Here are 16 crystals of four elements, and for each one we've got the Poisson's ratio, minimum optical phonon frequency, transverse speed of sound and longitudinal speed of sound, computed with SevenNet-l3i5 using SevenNet 0.13.0.

```
crystal             Poisson's ratio  min. optical phonon at Γ (cm⁻¹)  transverse speed of sound (km/s)  longitudinal speed of sound (km/s)
Mg2AlGa3O8 (R-3m)             0.302                            120.7                               4.0                                 7.6
Sc2SiGeO7 (Cm)                0.322                             89.4                               4.0                                 7.8
Ba2ZrRuO6 (P4/mmm)            0.269                             80.2                               3.6                                 6.4
ZrHfAlN3 (P3m1)               0.325                            126.4                               3.5                                 6.8
TaNb5As2P4 (Imm2)             0.283                             57.5                               3.5                                 6.3
NbAlMoC (P-6m2)               0.320                             61.7                               3.1                                 6.1
AlGa3In2P6 (P3m1)             0.262                             40.6                               3.0                                 5.3
BaCaRu2O6 (P4/mmm)            0.347                            -94.1                               2.9                                 6.0
W2SiGeO8 (I-4)                0.372                             85.8                               2.9                                 6.4
TaSi3Ge2C2 (Pm)               0.358                             73.4                               2.6                                 5.5
AlGa4InAs6 (P3m1)             0.286                             33.4                               2.4                                 4.3
TaCoNiIr (Pmmm)               0.376                             84.6                               2.1                                 4.7
Zn3CdSe2S2 (P3m1)             0.344                             34.2                               2.1                                 4.2
Pt2Ru2SiGe (R3m)              0.381                             51.7                               2.1                                 4.7
Mg2Cd3Te4Se (Cm)              0.342                             27.2                               1.6                                 3.3
HgSiSnO (R3m)                 0.373                             30.2                               1.5                                 3.3
```

In most cases, a crystal with a higher longitudinal speed of sound also has a higher transverse speed of sound. W2SiGeO8 and NbAlMoC don't follow the trend. The longitudinal speed of sound of W2SiGeO8 is 6.4 km/s, that of NbAlMoC 6.1 km/s, yet W2SiGeO8 has the lower transverse speed of sound: 2.9 km/s against 3.1 km/s. Any phonon frequency listed below zero is really an imaginary frequency. When that shows up, we read it as the structure not being stable in this form. The calculations say nothing about whether each of these crystals can be made, and some of them exist only on paper.